For this table we calculated the density, formation energy and minimum optical phonon frequency of 14 crystals of space group Pnma, using PBEsol as implemented in the unnamed plane-wave code.

| crystal | density (g/cm³) | formation energy (eV/atom) | min. optical phonon at Γ (cm⁻¹) |
|---|---|---|---|
| YAlO3 | 5.37 | −3.4275 | 128.1 |
| HfO2 | 11.90 | −3.4755 | 83.2 |
| La3NbO7 | 6.34 | −3.3619 | 30.0 |
| TiPtSi | 10.32 | −1.0800 | 77.4 |
| NaMgF3 | 3.06 | −3.2338 | 89.8 |
| Ag2HIO | 5.88 | −0.4050 | −34.2 |
| BaF2 | 5.56 | −3.8765 | 38.2 |
| BaZrS3 | 4.58 | −1.9141 | 50.7 |
| CuPS | 4.14 | −0.2681 | 58.3 |
| TlHgTe | 10.19 | −0.1184 | −58.1 |
| HfPtSi | 14.09 | −1.1662 | 72.7 |
| ZrPtSi | 10.83 | −1.2414 | 79.6 |
| Ba2SnO4 | 5.84 | −2.3074 | −72.9 |
| NiSn | 9.08 | −0.2505 | 85.4 |

Among the crystals in the table, YAlO3 has the highest minimum optical phonon frequency at 128.1 cm⁻¹, and Ba2SnO4 has the lowest at −72.9 cm⁻¹. The minimum optical phonon frequency does not follow the formation energy in any obvious pattern within this set. For YAlO3 and La3NbO7 the formation energy is almost the same (−3.4275 eV/atom versus −3.3619 eV/atom), yet the minimum optical phonon frequency of YAlO3 is 128.1 cm⁻¹ and that of La3NbO7 is 30.0 cm⁻¹. There is no consistent trend in the minimum optical phonon frequency through TiPtSi 77.4 cm⁻¹, ZrPtSi 79.6 cm⁻¹, HfPtSi 72.7 cm⁻¹, even though only one element changes, down a single group. Negative values in this phonon table are how the workflow reports imaginary frequencies. If one appears, the structure is not stable in the form given here.